Here are calculated values for 8 crystals that contain silver, covering band gaps, obtained with LAK using VASP 6.6.1. Before these calculations, all structures had been relaxed with HSE06. The mean atomic mass is included for reference and follows from the formula, not from any calculation.

\begin{tabular}{lrrr}
\hline
crystal & structure & mean atomic mass (u) & band gap (eV) \\
\hline
GaInCd4Ag2Se8 & Amm2 & 93 & 1.1 \\
AgGaS2 & I-42d & 60 & 2.0 \\
AgSbS2 & Pnma & 73 & 1.7 \\
AgTeCN & R3m & 65 & 2.0 \\
LaGa2Ag3O6 & C2/m & 58 & 1.6 \\
GaCd2AgSe4 & I-42m & 90 & 1.2 \\
Ag2SiSe3 & Cmc2\_1 & 80 & 1.3 \\
Ag3TeC3S2N3 & Cm & 49 & 2.3 \\
\hline
\end{tabular}

Ag3TeC3S2N3 has the largest band gap in the table at 2.3 eV, while GaInCd4Ag2Se8 has the smallest at 1.1 eV. Crystals with a larger band gap tend to have a lower mean atomic mass, though the trend is not strict. The trend breaks for AgTeCN relative to LaGa2Ag3O6, where a larger band gap (2.0 eV rather than 1.6 eV) comes with a mean atomic mass that is higher, namely 65 u rather than 58 u. The 3 crystals that contain selenium have a mean band gap of 1.2 eV, against 1.9 eV for the rest.